Here we look at 6 crystals of space group P6_3/mmc that contain arsenic. Their volume per atom, density and band gap, as listed below, are results of calculations with PBE, performed in the unnamed plane-wave code. The mean atomic mass is included for comparison. It is fixed by the formula and is not a computed result.

```
crystal      volume per atom (Å³)  mean atomic mass (u)  density (g/cm³)  band gap (eV)
Ca3BAsO3                     17.2                    32            3.058           2.22
Sr3BAsO3                     20.0                    50            4.110           1.91
Ba3BAsO3                     23.4                    68            4.840           1.54
SrPtAs                       24.2                   119            8.169           0.00
Sr4AuPt3As4                  24.6                   119            8.072           0.00
Sr4Au3PtAs4                  25.1                   120            7.902           0.00
```

The table suggests an inverse connection between band gap and mean atomic mass. Crystals with a larger band gap usually show a lower mean atomic mass. The series Ca3BAsO3 2.22 eV, Sr3BAsO3 1.91 eV, Ba3BAsO3 1.54 eV is instructive. Only one element changes, moving down a group of the periodic table, and the band gap falls at every step. It is worth knowing that PBE usually gives band gaps smaller than those found in measurements.